The degree of spin polarisation near the Fermi level and Fermi velocity shown for the following 6 crystals of space group C2/m that contain palladium were obtained by calculation, with PBE as the method and VASP 6.6.1 as the code. The mean atomic mass in the table follows from the chemical formula alone.

| crystal | degree of spin polarisation (%) | mean atomic mass (u) | mean Fermi velocity (×10⁵ m/s) |
|---|---|---|---|
| NiPd | 78.23 | 83 | 2.3 |
| MnPd | 29.14 | 81 | 5.2 |
| Co3Pd | 73.54 | 71 | 2.9 |
| FePd3 | 63.96 | 94 | 3.2 |
| CoNi2Pd | 76.19 | 71 | 2.5 |
| FePd | 62.11 | 81 | 3.7 |

The highest degree of spin polarisation near the Fermi level in the table belongs to NiPd, at 78.23 %, and the lowest to MnPd, at 29.14 %. The ranking by degree of spin polarisation near the Fermi level is the exact reverse of the ranking by Fermi velocity for every crystal in the table.